### Transverse speed of sound, Poisson's ratio and mean nearest-neighbour distance of crystals that contain carbon

The following table covers 12 crystals that contain carbon and gives their transverse speed of sound, Poisson's ratio and mean nearest-neighbour distance as calculated with PET-OMAD-S in UPET 0.3.1.

```
crystal    structure  transverse speed of sound (km/s)  Poisson's ratio  mean nearest-neighbour distance (Å)
TaMoC2          Pmm2                               3.8            0.262                               2.2020
Si4GeC          P3m1                               4.2            0.261                               2.1632
Si3Ge3PbC       P3m1                               2.9            0.254                               2.2504
Hf2BC           R-3m                               3.2            0.246                               2.3297
TaSi5C6           R3                               5.1            0.240                               1.9079
SrScB4C4        P4/m                               5.3            0.234                               1.7504
Ti2VC3         P-3m1                               5.5            0.233                               2.1049
Hf2TaC2N       P-3m1                               3.5            0.232                               2.2466
Hf3CN2          P2/m                               3.5            0.227                               2.2523
Zr3TiC4        Pm-3m                               4.8            0.225                               2.2949
Hf4NbC3N2       Imm2                               3.7            0.225                               2.2444
Hf5Al2C3        R-3m                               3.0            0.217                               2.3927
```

Ti2VC3 has the highest transverse speed of sound in the table, at 5.5 km/s, and Si3Ge3PbC the lowest, at 2.9 km/s. In general, where the transverse speed of sound is higher, the mean nearest-neighbour distance is smaller. Compare Zr3TiC4 and Hf2TaC2N. The transverse speed of sound of Zr3TiC4 is higher, 4.8 km/s against 3.5 km/s, yet its mean nearest-neighbour distance of 2.2949 Å is larger than the 2.2466 Å of Hf2TaC2N.